## Density of states near the Fermi level and surface energy across films with (0001) faces that contain tin

What we had here were 8 films with (0001) faces that contain tin, and for each of them we calculated the density of states near the Fermi level and surface energy with PBEsol, using VASP 6.6.1.

| crystal | crystal structure | film | DOS within 0.2 eV of the Fermi level (states/eV per atom) | surface energy (J/m²) |
|---|---|---|---|---|
| Mn3Sn(0001) | P6_3/mmc | 4.2 Å | 1.385 | 1.827 |
| Ti3Sn(0001) | P6_3/mmc | 4.7 Å | 1.987 | 1.691 |
| Ni3Sn(0001) | P6_3/mmc | 6.3 Å | 1.299 | 1.679 |
| HfSn2(0001) | P6_222 | 7.6 Å | 0.830 | 1.377 |
| Cu3Sn(0001) | P6_3/mmc | 4.2 Å | 0.519 | 1.123 |
| CrSn2(0001) | P6_222 | 9.9 Å | 0.803 | 0.593 |
| InAuSn(0001) | R-3m | 15.3 Å | 0.417 | 0.492 |
| SnPb3(0001) | P6_3/mmc | 11.3 Å | 0.551 | 0.355 |

For surface energy, the range ran from 0.355 J/m² for SnPb3(0001) up to 1.827 J/m² for Mn3Sn(0001). There was a rough trend: a higher surface energy tended to come with a higher density of states near the Fermi level. An exception we marked was Mn3Sn(0001). Its surface energy of 1.827 J/m² was higher than the 1.691 J/m² of Ti3Sn(0001), but its density of states near the Fermi level of 1.385 states/eV per atom came out lower than the 1.987 states/eV per atom of Ti3Sn(0001). Ti3Sn(0001) and Ni3Sn(0001) had nearly the same surface energy, 1.691 J/m² and 1.679 J/m², but clearly different densities of states near the Fermi level, 1.987 states/eV per atom and 1.299 states/eV per atom.